# Work function, maximum atomic spin moment, density of states near the Fermi level and surface energy of selected films that contain oxygen

Calculated values of work function, maximum atomic spin moment, density of states near the Fermi level and surface energy are tabulated for 9 films that contain oxygen. The method is PBEsol and the program SIESTA.

```
crystal         crystal structure    film  work function (eV)  max. spin moment of an atom (μB)  DOS within 0.2 eV of the Fermi level (states/eV per atom)  surface energy (J/m²)
MoO2(001)                P4_2/mnm   4.7 Å                 3.0                               0.0                                                       0.32                   1.61
SrNiO2(001)                  Cmcm   3.7 Å                 3.1                               0.7                                                       0.84                   1.16
CrAg2O2(10-10)              P-3m1   7.6 Å                 4.4                               2.6                                                       0.35                   1.31
CoPdO2(11-20)                R-3m   5.6 Å                 4.5                               1.5                                                       0.68                   1.79
TaVO4(010)                   Cmmm  10.0 Å                 4.7                               1.7                                                       0.54                   0.72
VO2(001)                   rutile   5.6 Å                 4.7                               1.1                                                       0.49                   1.34
Fe2O3(10-11)                 R-3c   7.8 Å                 5.0                               2.6                                                       0.63                   1.71
CrPbO4(010)                  Cmmm  10.1 Å                 5.8                               2.1                                                       0.46                   0.55
NbFeO4(010)                  Cmmm  10.1 Å                 6.1                               4.0                                                       0.34                   0.51
```

There is a general tendency for the work function to increase with the maximum atomic spin moment. Compare CrAg2O2(10-10) with TaVO4(010): the maximum atomic spin moment is 2.6 μB and 1.7 μB respectively, so CrAg2O2(10-10) has the larger maximum atomic spin moment, yet its work function is smaller (4.4 eV against 4.7 eV).